# Table of formation energies for crystals that contain nickel

Using r2SCAN as implemented in VASP 6.6.1, the formation energies were computed for 10 crystals that contain nickel. The table summarizes these values. While the other quantities were calculated, the mean atomic mass is obtained simply from the formula.

```
crystal     structure  formation energy (eV/atom)  mean atomic mass (u)
NiCu2Ag        P4/mmm                       0.161                  73.4
NbNiCu2         F-43m                       0.016                  69.7
Ni3Cu3Sn2         R3m                      −0.018                  75.5
Ni3Mo            Pmmn                      −0.055                  68.0
TaVNi4           Pmmn                      −0.249                  77.8
Ni2Si3Ge        Pn-3m                      −0.258                  45.7
Ta8Ni3Pt         I4/m                      −0.295                 151.6
HfVNi4           Pmmn                      −0.310                  77.4
Co3Ni2Si10       Immm                      −0.430                  38.3
Al3CoNiRu       P-3m1                      −0.675                  49.9
```

In this set, NiCu2Ag stands at the top in formation energy, with 0.161 eV/atom, and Al3CoNiRu at the bottom, with −0.675 eV/atom. Sorting the crystals by formation energy reveals no consistent pattern in their mean atomic mass. If the table is divided into the 3 crystals that contain copper and the others, the mean formation energy of the two groups is 0.053 eV/atom and −0.325 eV/atom respectively.